**Computed defect formation energy and outward shift of the neighbours of copper vacancies in crystals that contain copper**

We calculated defect formation energy and outward shift of the neighbours for 7 copper vacancies in crystals that contain copper with PET-MAD-S 1.6 in UPET, and the results are collected in the table below.

<table>
<tr><th>crystal</th><th>crystal structure</th><th>defect</th><th>defect formation energy (eV)</th><th>mean outward shift of neighbours (Å)</th></tr>
<tr><td>ZrCu5</td><td>F-43m</td><td>Cu vacancy (16-fold site), cell of 23 atoms</td><td>1.61</td><td>0.003</td></tr>
<tr><td>CuO</td><td>P4_2/mmc</td><td>Cu vacancy, cell of 31 atoms</td><td>1.53</td><td>0.184</td></tr>
<tr><td>Al7Cu</td><td>Pmmm</td><td>Cu vacancy, cell of 31 atoms</td><td>0.72</td><td>-0.010</td></tr>
<tr><td>Al6Cu</td><td>C2/m</td><td>Cu vacancy, cell of 34 atoms</td><td>0.69</td><td>-0.008</td></tr>
<tr><td>AlCu2Ag2</td><td>I4mm</td><td>Cu vacancy (8-fold site), cell of 24 atoms</td><td>0.47</td><td>-0.177</td></tr>
<tr><td>Cu8Sb3As</td><td>P4mm</td><td>Cu vacancy (site 3 of 6), cell of 23 atoms</td><td>0.14</td><td>-0.033</td></tr>
<tr><td>Zr2CuSe4</td><td>spinel</td><td>Cu vacancy, cell of 27 atoms</td><td>-0.60</td><td>-0.020</td></tr>
</table>

- The largest outward shift of the neighbours in the table belongs to the Cu vacancy in CuO, at 0.184 Å, and the smallest to the Cu vacancy in AlCu2Ag2, at -0.177 Å.
- In most cases a larger outward shift of the neighbours goes along with a higher defect formation energy.
- Compare the Cu vacancy in Zr2CuSe4 with the Cu vacancy in AlCu2Ag2: the Cu vacancy in Zr2CuSe4 has the larger outward shift of the neighbours, -0.020 Å against -0.177 Å, and still its defect formation energy is lower, -0.60 eV against 0.47 eV.
- Averaged over the 3 crystals that contain aluminium, the outward shift of the neighbours is -0.065 Å. The others average 0.034 Å.

All defects here are neutral. Energies refer to atoms exchanged with the pure elements.